### Formation energy and maximum atomic spin moment computed for crystals that contain cobalt

For 16 crystals that contain cobalt, the formation energy and maximum atomic spin moment were calculated at the PBEsol level using GPAW 26.7.0. The results are collected in the following table.

| crystal | structure | formation energy (eV/atom) | max. spin moment of an atom (μB) |
|---|---|---|---|
| La2HfCoO6 | P4/mmm | -2.8506 | 0.45 |
| La2ZrCoO6 | P4/mmm | -2.8398 | 0.44 |
| Al8Co3Ir5 | Pmmm | -0.7989 | 0.40 |
| CaCo2As2 | I4/mmm | -0.6332 | 0.59 |
| Al8Co3Ni2Cu3 | Pmm2 | -0.4787 | 0.43 |
| TiTaCoRu | Pmmm | -0.3729 | 1.21 |
| AlCo2Rh | Immm | -0.2762 | 1.62 |
| ZrCo2SnH6 | Amm2 | -0.1429 | 0.35 |
| Fe3Co2Ni | P4/mmm | 0.0139 | 2.72 |
| CoNi6Pd | P4/mmm | 0.0169 | 1.79 |
| Co5Ni2Cu | P3m1 | 0.0204 | 1.72 |
| InCo6BiN2 | P4/mmm | 0.0299 | 1.04 |
| Co7Cu | C2/m | 0.0669 | 1.67 |
| Co2RhRu | P3m1 | 0.0902 | 1.67 |
| Co5CuAg2 | P3m1 | 0.2522 | 1.68 |
| Co2RhIr | P2/m | 0.2766 | 1.84 |

As a rule, though not without exception, a crystal with a larger maximum atomic spin moment also has a higher formation energy. The trend does not hold for every pair. Fe3Co2Ni has the larger maximum atomic spin moment (2.72 μB against 1.67 μB), yet its formation energy is lower than that of Co2RhRu (0.0139 eV/atom against 0.0902 eV/atom). The maximum atomic spin moment ranges from 0.35 μB for ZrCo2SnH6 to 2.72 μB for Fe3Co2Ni.